# Results for crystals of space group P4/mmm that contain sulfur: shear modulus, bulk modulus, transverse speed of sound and elastic constant C13

Below are the shear modulus, bulk modulus, transverse speed of sound and elastic constant C13 of 17 crystals of space group P4/mmm that contain sulfur. They were calculated, not measured. The method was PET-OMat-S, and the program was UPET 0.3.1.

```
crystal     shear modulus (GPa)  bulk modulus (GPa)  transverse speed of sound (km/s)  C13 (GPa)
NaNbSO2                      74                 129                               4.4         34
LaVSO2                       54                 125                               3.1         33
MgHgS2                       32                  69                               2.3         49
Ge2SeS                       34                  69                               2.6         24
MgSnS2                       33                  63                               2.9         27
ZnHgSeS                      27                  62                               1.9         42
NaSmS2                       34                  60                               2.8         22
PbSnS2                       26                  56                               2.1         19
ZnSnSeS                      28                  54                               2.3         25
Cd4Te2SeS                    25                  53                               2.0         32
NaLaSn2S6                    17                  53                               2.1         32
Hg4Te2SeS                    18                  51                               1.4         37
Sn4Te2SeS                    21                  50                               1.9         16
Cd3SnTe2S2                   22                  50                               1.9         33
AlTlSeS                      15                  50                               1.6         36
Pb2TeS                       23                  47                               1.7         15
Pb4TeSe2S                    20                  42                               1.6         11
```

No crystal in the table exceeds the shear modulus of NaNbSO2, which is 74 GPa. None falls below that of AlTlSeS, which is 15 GPa. The shear modulus and the transverse speed of sound tend to rise together. This holds for most, though not necessarily all, entries. Compare Pb2TeS with NaLaSn2S6. Pb2TeS has the higher shear modulus of the two, 23 GPa against 17 GPa. Its transverse speed of sound is still lower, 1.7 km/s against 2.1 km/s. This pair is an exception. Taken together, the 3 crystals that contain sodium average 42 GPa in shear modulus. The remaining crystals average 27 GPa.